The following 20 point defects in crystals that contain aluminium are listed with their gap between filled and empty levels, defect formation energy and outward shift of the neighbours, as calculated with PBEsol in the program VASP.

| crystal | crystal structure | defect | gap between filled and empty levels (eV) | defect formation energy (eV) | mean outward shift of neighbours (Å) |
|---|---|---|---|---|---|
| Al2SiO5 | Pnma | O vacancy (next to 1 Si), cell of 31 atoms | 3.73 | 6.3 | -0.253 |
| Al2Ga3InP6 | R3 | Al vacancy (site 1 of 2), cell of 23 atoms | 0.00 | 4.7 | -0.217 |
| AlInO3 | P6_3/mmc | Al-on-In antisite, cell of 30 atoms | 2.19 | -3.2 | -0.188 |
| GaAlAs2 | Cm | Al vacancy (site 2 of 3), cell of 23 atoms | 0.00 | 3.6 | -0.157 |
| AlInBN3 | Cm | B-on-Al antisite (site 2 of 2), cell of 36 atoms | 0.76 | 1.2 | -0.102 |
| ScAl3N4 | Pm-3m | Al-on-Sc antisite, cell of 32 atoms | 2.36 | -0.1 | -0.078 |
| AlGa2InO6 | R3 | O vacancy (site 1 of 2), cell of 39 atoms | 2.06 | 4.2 | -0.076 |
| Al2In3As4P | R3m | P-on-As antisite (next to 4 In), cell of 30 atoms | 0.48 | -0.1 | -0.063 |
| Al3Ga2In3N8 | P3m1 | N vacancy (site 6 of 8), cell of 47 atoms | 0.00 | 3.0 | -0.056 |
| Al2GaSb3 | P3m1 | Ga-on-Al antisite (site 2 of 2), cell of 24 atoms | 0.44 | 0.0 | -0.012 |
| LiAlH4 | I4_1/a | Li vacancy, cell of 59 atoms | 0.00 | 3.6 | 0.034 |
| Al2Ga2GeO8 | C2/m | Ga-on-Al antisite, cell of 26 atoms | 2.93 | 3.0 | 0.054 |
| Sr2TaAlO6 | Fm-3m | Sr vacancy, cell of 39 atoms | 0.00 | 8.6 | 0.069 |
| YAl2InN4 | P-42m | Y vacancy, cell of 31 atoms | 0.24 | 8.3 | 0.072 |
| Al2AsP | R3m | Al-on-As antisite, +1.2% biaxial strain in the (0001) plane, cell of 28 atoms | 0.00 | 4.0 | 0.103 |
| Al2GaInSb4 | I-42m | In-on-Al antisite, cell of 32 atoms | 0.53 | 0.1 | 0.111 |
| AlGaIn2O6 | R3 | O vacancy (next to 1 Al and 1 Ga), cell of 39 atoms | 1.34 | 5.0 | 0.143 |
| AlIn5N6 | P3m1 | N vacancy (site 6 of 6), cell of 35 atoms | 0.00 | 2.2 | 0.173 |
| Al3InO6 | Cm | In-on-Al antisite (site 2 of 3), cell of 30 atoms | 2.81 | 3.8 | 0.198 |
| Al2GaInN4 | P-42m | In-on-Al antisite, cell of 32 atoms | 1.66 | 3.1 | 0.209 |

The outward shift of the neighbours ranges from -0.253 Å for the O vacancy in Al2SiO5 to 0.209 Å for the In-on-Al antisite in Al2GaInN4. There is no obvious connection here between the defect formation energy and the outward shift of the neighbours. These are neutral defects, and the stated energies correspond to exchanging atoms with the pure elements.